Screening results: minimum direct gaps for crystals of space group P3m1 that contain nitrogen

This table brings together the minimum direct gaps of 9 crystals of space group P3m1 that contain nitrogen. The numbers come from calculations with HSEsol in VASP 6.6.1. All calculations start from structures relaxed earlier with PBEsol. Mean atomic masses are included for reference. They come from the formulas, not from the calculations.

| crystal | minimum direct gap (eV) | mean atomic mass (u) |
|---|---|---|
| Sc2AlGa3N6 | 3.1 | 34 |
| ScAl4BN6 | 3.5 | 21 |
| AlIn3N4 | 1.2 | 53 |
| ScAl3In2N6 | 1.8 | 37 |
| YGaN2 | 2.3 | 47 |
| ScAlGaN3 | 3.3 | 31 |
| Al3InN4 | 2.6 | 31 |
| ScBN2 | 3.1 | 21 |
| Al2InP2N | 0.7 | 41 |

The minimum direct gap and the mean atomic mass pull in opposite directions. A larger minimum direct gap usually means a lower mean atomic mass. Not every crystal fits, though. Sc2AlGa3N6 has a minimum direct gap of 3.1 eV against 2.6 eV for Al3InN4, but its mean atomic mass, at 34 u, is higher than the 31 u of Al3InN4.